## Results for films with (10-10) faces: density of states near the Fermi level and work function

Calculations with LDA in SIESTA were carried out for 8 films with (10-10) faces. The table gives the resulting density of states near the Fermi level and work function. The atomic positions and cell parameters were fixed at the result of a preceding relaxation with PBEsol.

| crystal | crystal structure | film | DOS within 0.2 eV of the Fermi level (states/eV per atom) | work function (eV) |
|---|---|---|---|---|
| Zr2HfN3(10-10) | P-3m1 | 11.1 Å | 0.4 | 3.56 |
| ZrN(10-10) | NiAs type | 5.5 Å | 0.2 | 3.73 |
| W2Mo(10-10) | CdI2 type | 3.9 Å | 1.1 | 4.09 |
| TiMoN2(10-10) | P-3m1 | 4.9 Å | 0.5 | 4.30 |
| TaNbWP3(10-10) | – | 10 Å, W at the surface | 0.6 | 4.57 |
| Fe3TeSe2(10-10) | – | 10 Å, Te at the surface | 1.2 | 4.65 |
| NiAg(10-10) | R-3m | 4.7 Å | 1.4 | 4.99 |
| MgPdO2(10-10) | R-3m | 3.5 Å | 0.8 | 5.18 |

The density of states near the Fermi level ranges from 0.2 states/eV per atom for ZrN(10-10) to 1.4 states/eV per atom for NiAg(10-10). There is a general tendency for the work function to be larger in crystals with a higher density of states near the Fermi level. Not every pair follows the trend, however. W2Mo(10-10) has a higher density of states near the Fermi level than TaNbWP3(10-10), with 1.1 states/eV per atom compared with 0.6 states/eV per atom, but its work function of 4.09 eV is smaller than the 4.57 eV of TaNbWP3(10-10).